Films that contain zinc compared by band gap, work function and surface energy

Calculations with PBE in GPAW gave the band gap, work function and surface energy of the 19 films that contain zinc in this table.

```
crystal           crystal structure    film  band gap (eV)  work function (eV)  surface energy (J/m²)
MgZnO2(010)                    Cmmm  11.8 Å           0.00               5.043                  3.034
ZnFeCo2(110)                 P4/mmm   8.1 Å           0.00               4.795                  1.995
ZrHfZn2(110)                   P4mm   8.7 Å           0.00               3.812                  1.461
ZnCo(10-10)                  P6/mmm   7.1 Å           0.00               4.582                  1.304
NaYZnN2(100)                   I4mm   5.3 Å           0.00               3.422                  1.296
ScZn3(0001)                P6_3/mmc   4.4 Å           0.00               4.182                  1.097
ZnTeO4(100)                    Pnma  14.6 Å           0.00               5.957                  1.093
Zn2AuPd(110)                Heusler   8.8 Å           0.00               4.749                  0.911
Zn3Ag(11-20)                  P-6m2   4.3 Å           0.00               4.057                  0.885
SrZnAlSi2(11-20)               P3m1   4.2 Å           0.00               4.079                  0.757
LiZnSb(10-10)                P6_3mc   3.9 Å           0.00               4.012                  0.737
SrZn2Si2(010)                  Imm2   4.4 Å           0.00               3.831                  0.687
MgZn(100)                      Pmmn   7.8 Å           0.00               3.489                  0.674
BaHfZn2(110)                 P4/mmm   7.5 Å           0.00               2.784                  0.666
ZnPtSn2(10-10)                P-3m1  15.2 Å           0.00               4.256                  0.635
Zn3Ge(100)                   I4/mmm   8.1 Å           0.00               4.189                  0.529
ZnCuSe2(11-20)                  R3m   5.9 Å           0.00               5.621                  0.418
Zn2CrTe3(010)                  Imm2   6.6 Å           0.00               4.879                  0.262
ZnPtAs2(11-20)                  R3m   8.2 Å           0.00               4.837                  0.195
```

No clear link between surface energy and work function appears in these data.